For 13 crystals of space group Amm2 we calculated the mean nearest-neighbour distance and effective electron mass with r2SCAN in VASP, and the results are in the table below. Unlike the other columns, the mean atomic mass needs no calculation beyond the formula.

| crystal | mean nearest-neighbour distance (Å) | mean atomic mass (u) | electron mass (mₑ) |
|---|---|---|---|
| SnPbO3 | 2.1088 | 75 | 0.28 |
| YSc2In2N5 | 2.2832 | 48 | 0.34 |
| GaInCd4Ag2Se8 | 2.5634 | 93 | 0.09 |
| VIn2PO8 | 1.7000 | 37 | 0.59 |
| Ba3Ti2SnO9 | 2.1100 | 51 | 0.86 |
| ZnCdGe4O10 | 1.8551 | 39 | 0.24 |
| Hf3SnO8 | 2.0341 | 65 | 0.55 |
| Al3InAs4 | 2.4756 | 62 | 0.31 |
| Ca2TaBiO6 | 2.0078 | 57 | 0.84 |
| SrTiO3 | 2.0975 | 37 | 0.62 |
| MgZnCd2O4 | 2.0180 | 47 | 0.20 |
| NaNbO3 | 2.0040 | 33 | 0.52 |
| Li8SnPbO8 | 1.9470 | 28 | 0.60 |

The mean nearest-neighbour distance ranges from 1.7000 Å for VIn2PO8 up to 2.5634 Å for GaInCd4Ag2Se8. On the whole, the mean atomic mass and the mean nearest-neighbour distance go up together: a higher mean atomic mass tends to come with a larger mean nearest-neighbour distance. Hf3SnO8 and YSc2In2N5 go the other way. Although the mean atomic mass of Hf3SnO8 (65 u) is higher than that of YSc2In2N5 (48 u), the mean nearest-neighbour distance of Hf3SnO8 (2.0341 Å) is smaller than that of YSc2In2N5 (2.2832 Å). A word of caution: some of these crystals exist only on paper, and calculations of this kind can't tell us which ones can be made.